Results for crystals of two elements: elastic constant C44, minimum direct gap, elastic constant C12 and elastic constant C11

Each of the 7 crystals of two elements in the table was calculated with PBE in SIESTA, and the columns give the resulting elastic constant C44, minimum direct gap, elastic constant C12 and elastic constant C11.

```
crystal            C44 (GPa)  minimum direct gap (eV)  C12 (GPa)  C11 (GPa)
Mg3Sb2 (P-3m1)         14.19                    1.034      37.30       71.9
CuH (wurtzite)         36.38                    1.556      87.25      152.7
ScN (zinc blende)      68.77                    2.419     128.42      171.1
Na2O (Pn-3m)           14.12                    0.636      31.09       25.8
AlP (wurtzite)         36.98                    2.338      54.11      145.9
PbSe (rock salt)       17.97                    0.574      13.15      113.6
GeTe (rock salt)       28.02                    0.380       2.60      145.6
```

The largest minimum direct gap in the table belongs to ScN (2.419 eV), the smallest to GeTe (0.380 eV). Most crystals with a larger minimum direct gap also show a higher elastic constant C12, although the pattern is not strict. Against this tendency, AlP combines a larger minimum direct gap than CuH (2.338 eV against 1.556 eV) with an elastic constant C12 that is lower (54.11 GPa against 87.25 GPa).